VASP was used to compute the formation energy and mean nearest-neighbour distance of 10 crystals of space group Cm that contain sulfur with PBE+D3(BJ). The table collects the results. No calculation went into the mean atomic mass. The formula determines it.

\begin{tabular}{lrrr}
\hline
crystal & formation energy (eV/atom) & mean atomic mass (u) & mean nearest-neighbour distance (Å) \\
\hline
Bi4Te3S3 & -0.3216 & 131.49 & 2.9260 \\
In6TeSe4S & -0.4536 & 97.04 & 2.6852 \\
Bi2Sb2TeS5 & -0.3700 & 94.94 & 2.7567 \\
W4Se3S5 & -0.7960 & 94.38 & 2.4384 \\
ReWMoS6 & -0.7745 & 73.15 & 2.3969 \\
HfSn2SeS5 & -0.8446 & 72.80 & 2.5690 \\
Nb2PdSe3S3 & -0.8107 & 69.48 & 2.4593 \\
TaNb3TeS7 & -1.0736 & 67.64 & 2.4825 \\
NbWS4 & -1.0555 & 67.50 & 2.4173 \\
VWMo2SO7 & -1.7966 & 47.56 & 2.0359 \\
\hline
\end{tabular}

Bi4Te3S3 has the highest formation energy in the table, at -0.3216 eV/atom. VWMo2SO7 has the lowest, at -1.7966 eV/atom. Crystals with a higher mean atomic mass mostly have a higher formation energy as well. The rule is not strict, though. Not every crystal fits. In6TeSe4S has a higher mean atomic mass than Bi2Sb2TeS5, 97.04 u against 94.94 u. Yet its formation energy is lower, -0.4536 eV/atom against -0.3700 eV/atom. The 4 crystals that contain tungsten have a mean formation energy of -1.1057 eV/atom. The others average -0.6457 eV/atom.